## Formation energy and density of states near the Fermi level of crystals that contain indium

The workflow computed formation energy and density of states near the Fermi level for 11 crystals that contain indium. It used MS-PBEl as the method and VASP as the program. The results are collected in the following table. The mean atomic mass is not a calculated result. It follows directly from the chemical formula.

| crystal | structure | formation energy (eV/atom) | DOS within 0.2 eV of the Fermi level (states/eV per atom) | mean atomic mass (u) |
|---|---|---|---|---|
| InWO4 | Cmmm | -1.64 | 0.20 | 60.44 |
| In2Ni6C | Fm-3m | -0.07 | 0.65 | 65.98 |
| V2In | I4/mmm | -0.01 | 0.68 | 72.23 |
| InNi3 | I4/mmm | -0.02 | 1.50 | 72.72 |
| In4NiPd | P4/mmm | -0.30 | 0.44 | 104.07 |
| In4CoPd | P4/mmm | -0.16 | 0.57 | 104.11 |
| InAg3 | I4/mmm | -0.07 | 0.29 | 109.61 |
| In4AuPd | P4/mmm | -0.38 | 0.32 | 127.11 |
| In3Ir2 | P-3m1 | -0.10 | 0.59 | 145.78 |
| In3Au2 | P-3m1 | -0.22 | 0.36 | 147.68 |
| InAu3 | Pmm2 | -0.12 | 0.28 | 176.43 |

In this table, a higher formation energy tends to go with a higher density of states near the Fermi level. The tendency has exceptions. The tendency does not hold for every pair. For InAg3, the formation energy is higher than for In4CoPd (-0.07 eV/atom and -0.16 eV/atom), but the density of states near the Fermi level is lower (0.29 states/eV per atom and 0.57 states/eV per atom).

The comparison of InAu3 with In4NiPd gives another exception. InAu3 reaches the higher formation energy of the two, with -0.12 eV/atom for InAu3 and -0.30 eV/atom for In4NiPd. For density of states near the Fermi level, the value of InAu3 is lower, with 0.28 states/eV per atom for InAu3 and 0.44 states/eV per atom for In4NiPd. For InNi3, the density of states near the Fermi level is 1.50 states/eV per atom. No other crystal in the table reaches this value. At the other end, InWO4 has the lowest density of states near the Fermi level, 0.20 states/eV per atom. Averaged over the 3 crystals that contain nickel, the density of states near the Fermi level is 0.86 states/eV per atom. Averaged over the others, it is 0.41 states/eV per atom.